Crystals that contain tungsten compared by mean nearest-neighbour distance and density

For 13 crystals that contain tungsten we computed the mean nearest-neighbour distance and density at the PBEsol level in VASP. The results are given in the following table. The mean atomic mass is not a calculated result. It follows directly from the formula.

```
crystal	structure	mean atomic mass (u)	mean nearest-neighbour distance (Å)	density (g/cm³)
CoW	WC type	121.4	2.60	15.424
Ti2W2SiGe	P4mm	94.0	2.57	9.986
Cr7WN8	P3m1	41.2	1.99	8.367
HfW2MoN4	P-3m1	87.3	2.18	14.105
Zr2Al12WMo	Pmmm	49.1	2.72	5.122
Sr2ZnWO6	P2_1/c	52.0	2.06	6.944
Co12W	Im-3	68.5	2.38	10.206
ZrW9	P-6m2	174.6	2.76	17.579
V2Ni9W	R3m	67.8	2.47	10.168
TaW2Mo	F-43m	161.1	2.75	16.722
WMo7N8	P-6m2	60.5	2.14	10.188
NiW	Pmm2	121.3	2.54	15.369
AgW	Cmmm	145.9	2.66	15.052
```

On the whole, the mean atomic mass goes up with the mean nearest-neighbour distance: where the mean nearest-neighbour distance is larger, the mean atomic mass is mostly higher too. For Zr2Al12WMo against HfW2MoN4 it works the other way: the larger mean nearest-neighbour distance belongs to Zr2Al12WMo (2.72 Å against 2.18 Å), but the mean atomic mass of Zr2Al12WMo is lower (49.1 u against 87.3 u).

A good pair to compare is Zr2Al12WMo and TaW2Mo. Their mean nearest-neighbour distances are close, at 2.72 Å and 2.75 Å, while their mean atomic masses are well apart, at 49.1 u and 161.1 u. The largest mean nearest-neighbour distance in the table belongs to ZrW9 (2.76 Å), and the smallest to Cr7WN8 (1.99 Å).